# Computed minimum direct gap and effective electron mass across crystals that contain barium

Below you'll find minimum direct gap and effective electron mass of 12 crystals that contain barium, as calculated with PW91 in SIESTA. Structures came from an earlier relaxation with PBEsol. Mean atomic mass in the table comes from the formula, not from the calculations.

| crystal | structure | minimum direct gap (eV) | mean atomic mass (u) | electron mass (mₑ) |
|---|---|---|---|---|
| BaNi2Sb2O8 | R-3 | 0.560 | 48 | 0.374 |
| Ba2TiPbO6 | Amm2 | 1.163 | 63 | 0.556 |
| Ba2ScTaO6 | P4/mmm | 1.213 | 60 | 0.434 |
| BaSc2ZrO6 | P4/mmm | 1.350 | 41 | 0.751 |
| BaCaTi2O6 | P4/mmm | 1.921 | 37 | 0.549 |
| BaZrAl2O6 | P4/mmm | 2.127 | 38 | 0.591 |
| BaHg2Si2S7 | Pc | 2.151 | 68 | 0.465 |
| BaSrTi2O6 | Amm2 | 2.277 | 42 | 0.628 |
| Ba3ZrTi2O9 | Pmm2 | 2.551 | 50 | 0.695 |
| Ba2LaNbO6 | C2/m | 3.220 | 60 | 0.766 |
| BaSrZr2O6 | Pmm2 | 3.497 | 50 | 0.569 |
| BaZrB2O6 | R-3 | 4.287 | 35 | 1.329 |

For BaNi2Sb2O8 the effective electron mass is 0.374 mₑ, the smallest in the set, whereas BaZrB2O6 reaches 1.329 mₑ, the largest. Mostly, the crystals with a larger effective electron mass also show a larger minimum direct gap. Not every crystal follows the trend. For BaSc2ZrO6 the effective electron mass is 0.751 mₑ, larger than the 0.569 mₑ of BaSrZr2O6, and still its minimum direct gap (1.350 eV) is smaller than that of BaSrZr2O6 (3.497 eV). Ba2TiPbO6 and BaHg2Si2S7 break the pattern as well. The effective electron mass of Ba2TiPbO6 is larger, at 0.556 mₑ compared with 0.465 mₑ, but its minimum direct gap (1.163 eV) is smaller than that of BaHg2Si2S7 (2.151 eV). For the 5 entries that contain zirconium, the mean effective electron mass comes to 0.787 mₑ. The remaining crystals average 0.539 mₑ. Between BaSc2ZrO6 and Ba2LaNbO6 there is little difference in effective electron mass (0.751 mₑ vs. 0.766 mₑ), but a clear one in minimum direct gap (1.350 eV vs. 3.220 eV).